Calculated values of effective electron mass, minimum optical phonon frequency, density and minimum direct gap are given for 7 crystals that contain copper. All calculations were carried out in the unnamed code at the r2SCAN level.

```
crystal,structure,electron mass (mₑ),min. optical phonon at Γ (cm⁻¹),density (g/cm³),minimum direct gap (eV)
Rb5CuSe3,P-62m,0.287,15.90,3.358,0.7
Al3CuP2Se2,P-4m2,0.410,64.77,3.591,1.2
ScCuTe2,I-42d,1.456,50.01,4.969,1.3
MgCu2SiSe3S,Cm,0.190,65.34,4.426,1.5
ThKCuS3,Cmcm,1.039,48.77,4.749,2.3
Be2AlCuS4,I-42m,0.431,127.37,3.006,2.7
NaCuH2S2,C2,0.631,83.18,2.178,2.9
```

The smallest minimum direct gap was calculated for Rb5CuSe3, 0.7 eV, whereas NaCuH2S2 reaches the largest minimum direct gap in the set, 2.9 eV. In general, the minimum direct gap is larger where the minimum optical phonon frequency is higher. Compare Al3CuP2Se2 and ThKCuS3: the minimum optical phonon frequency is higher for Al3CuP2Se2 (64.77 cm⁻¹ against 48.77 cm⁻¹), whereas the minimum direct gap of Al3CuP2Se2 is smaller (1.2 eV against 2.3 eV). This does not follow the tendency. For the subset of 4 crystals that contain sulfur, the average minimum direct gap amounts to 2.4 eV, whereas the other crystals average 1.1 eV.